Mean nearest-neighbour distance and surface energy calculated for films with (010) faces

Using UPET with PET-OMat-S, we calculated the mean nearest-neighbour distance and surface energy of 20 films with (010) faces. The table summarizes the values.

```
crystal	crystal structure	film	mean nearest-neighbour distance (Å)	surface energy (J/m²)
WMoSi4(010)	Cmmm	11.7 Å	2.56	2.2
LaTaO4(010)	P2/c	17.0 Å	2.00	0.5
AlGaIn2N4(010)	Cm	8.4 Å	1.95	1.4
VPt2(010)	Immm	9.6 Å	2.66	2.5
Fe3NiSi2(010)	Amm2	3.9 Å	2.36	1.5
HfTiNbN3(010)	Imm2	4.4 Å	2.14	1.2
TiSi(010)	Cmmm	16.7 Å	2.64	1.0
MnWSi2(010)	Amm2	9.0 Å	2.40	2.2
CaCl2(010)	Pnnm	13.0 Å	2.72	0.2
CaAl2O4(010)	P2_1/m	3.8 Å	1.94	0.8
Ga5Sb4As(010)	Cm	6.4 Å	2.60	0.5
AlBP2(010)	Cm	5.0 Å	2.04	0.9
Sc2Nb2AgAu(010)	Cm	7.6 Å	2.76	1.4
CoP2(010)	P2_1/c	11.1 Å	2.19	1.5
Ga2InSb2P(010)	Imm2	4.3 Å	2.55	0.4
La2AuPt(010)	Amm2	7.9 Å	2.94	0.8
MgCoF4(010)	Cmmm	6.6 Å	1.97	0.6
CrFeTe2(010)	Imm2	17.1 Å	2.66	0.7
Pd2SiGe(010)	P2_1/m	5.2 Å	2.43	1.0
CoNiGe2(010)	Pmn2_1	16.0 Å	2.35	1.9
```

At the upper end of the mean nearest-neighbour distance values is La2AuPt(010), with 2.94 Å. At the lower end is CaAl2O4(010), with 1.94 Å. Knowing the surface energy of a crystal in this table says little about its mean nearest-neighbour distance.